## Calculated density, mean nearest-neighbour distance and formation energy of crystals of space group P4/mmm

Below you will find 14 crystals of space group P4/mmm. Their density, mean nearest-neighbour distance and formation energy were computed with r2SCAN in the unnamed plane-wave code.

| crystal | density (g/cm³) | mean nearest-neighbour distance (Å) | formation energy (eV/atom) |
|---|---|---|---|
| Al2CoCu | 6.022 | 2.4854 | -0.4114 |
| Al3Mo | 4.723 | 2.7470 | -0.0547 |
| NiPdSn4 | 8.279 | 2.7305 | -0.2290 |
| La2AlBiO6 | 7.185 | 2.1211 | -2.5471 |
| CuGeTeSe | 6.724 | 2.7205 | -0.0242 |
| Ta5Mo3 | 14.593 | 2.7670 | -0.1672 |
| NaBiS2 | 5.383 | 2.7634 | -0.8012 |
| BaSrTa2O6 | 8.463 | 2.1896 | -3.1327 |
| Lu2Ga8Co | 8.605 | 2.6979 | -0.4673 |
| In6Rh | 7.867 | 2.8988 | -0.1440 |
| BaYSe2F | 4.923 | 2.6970 | -2.8751 |
| ZrTiPb2O6 | 8.129 | 2.1564 | -2.5794 |
| Sc2Ga8Cu | 6.420 | 2.6823 | -0.3861 |
| Pt2WMo | 18.256 | 2.7169 | -0.2172 |

The highest density in the table belongs to Pt2WMo (18.256 g/cm³). The lowest density belongs to Al3Mo (4.723 g/cm³). In this table there is no clear relation between formation energy and density. Taking only the 3 crystals that contain molybdenum, the mean density comes to 12.524 g/cm³. The rest of the table gives 7.091 g/cm³.